# Calculated band gap and mean nearest-neighbour distance for crystals that contain oxygen

For 11 crystals that contain oxygen, band gap and mean nearest-neighbour distance were computed with PBEsol, using Quantum ESPRESSO, and are collected below. The mean atomic mass follows from the formula alone and is not an output of the runs.

```
crystal	structure	band gap (eV)	mean atomic mass (u)	mean nearest-neighbour distance (Å)
PbGeO3	cubic perovskite	0.0	65.6	2.08
AgP2HO6	R32	0.0	26.7	1.77
Ba4HfSnPb2O12	I4/mmm	0.6	72.6	2.26
Sr2ZrHfO6	Pmna	3.7	54.1	2.16
CrO2	P4_2/mnm	0.0	28.0	1.89
K3SeO4F	I4/mcm	4.1	31.0	2.12
PbZrO3	Pnma	2.6	69.3	2.18
Li2NiW2O8	P-1	0.7	43.7	1.88
W2TeO9	P4/mmm	0.0	53.3	1.89
ZnAlGaO4	Imma	3.2	32.3	1.94
ReO3	P6_322	0.0	58.6	1.89
```

There is a general tendency for a larger mean nearest-neighbour distance to come with a higher mean atomic mass. An exception is K3SeO4F against ReO3. Its mean nearest-neighbour distance is larger (2.12 Å against 1.89 Å), yet its mean atomic mass is lower (31.0 u against 58.6 u). The largest mean nearest-neighbour distance in the table belongs to Ba4HfSnPb2O12 (2.26 Å), the smallest mean nearest-neighbour distance to AgP2HO6 (1.77 Å). Whether every crystal listed here can actually be made is not settled by calculations like these, and some are known only on paper.